This table lists the band gaps of 7 crystals of two elements, calculated with PBE0@PBE in GPAW. The crystal structures were relaxed beforehand with PBEsol. Mean atomic masses are included for reference. They follow from the formula of each crystal.

| crystal | structure | mean atomic mass (u) | band gap (eV) |
|---|---|---|---|
| Cs2O | R-3m | 93.94 | 3.0 |
| BiS2 | C2/m | 91.03 | 2.2 |
| Cs2S3 | Cmc2_1 | 72.40 | 3.1 |
| SnF2 | rutile | 52.24 | 4.2 |
| GeC | zinc blende | 42.32 | 3.0 |
| ZrO2 | C2/m | 41.07 | 7.1 |
| GeO2 | P4_32_12 | 34.88 | 6.1 |

A higher mean atomic mass goes, for most of the crystals, with a smaller band gap. One case that departs from this is Cs2S3, whose mean atomic mass of 72.40 u exceeds the 42.32 u of GeC, while its band gap of 3.1 eV is larger than the 3.0 eV of GeC.